We calculated the maximum shift of a host atom and defect formation energy of 11 arsenic interstitials with PBEsol, using the unnamed code. The results are collected in the table.

```
crystal      crystal structure                             defect  max. shift of a host atom (Å)  defect formation energy (eV)
In7Sb2As5                 Immm  As interstitial, cell of 29 atoms                          2.348                         0.665
EuIn2As2              P6_3/mmc  As interstitial, cell of 31 atoms                          2.135                         1.575
Ni2SbAs                  P-6m2  As interstitial, cell of 33 atoms                          2.078                         2.919
Nb8As3P5                    Cm  As interstitial, cell of 33 atoms                          1.925                         3.957
Ga6InSb5As2                R3m  As interstitial, cell of 43 atoms                          1.517                         1.909
InAs               zinc blende  As interstitial, cell of 33 atoms                          1.375                         2.552
GaInAs2                  P-4m2  As interstitial, cell of 25 atoms                          1.347                         2.528
AlGa5As3P3                  Pm  As interstitial, cell of 25 atoms                          1.123                         3.300
AlIn6As7                 I-4m2  As interstitial, cell of 29 atoms                          0.966                         2.457
CaFe2As2                I4/mmm  As interstitial, cell of 26 atoms                          0.587                         4.458
ScAs                 rock salt  As interstitial, cell of 33 atoms                          0.285                         4.029
```

Crystals with a higher defect formation energy mostly had a smaller maximum shift of a host atom, though not in every case. An exception to this was found in the As interstitial in Nb8As3P5 compared with the As interstitial in AlIn6As7: 3.957 eV against 2.457 eV for the defect formation energy, which is higher for the As interstitial in Nb8As3P5, but 1.925 Å against 0.966 Å for the maximum shift of a host atom, which is larger for the As interstitial in Nb8As3P5. The As interstitial in Nb8As3P5 and the As interstitial in ScAs had nearly the same defect formation energy (3.957 eV and 4.029 eV) but clearly different maximum shifts of a host atom (1.925 Å and 0.285 Å).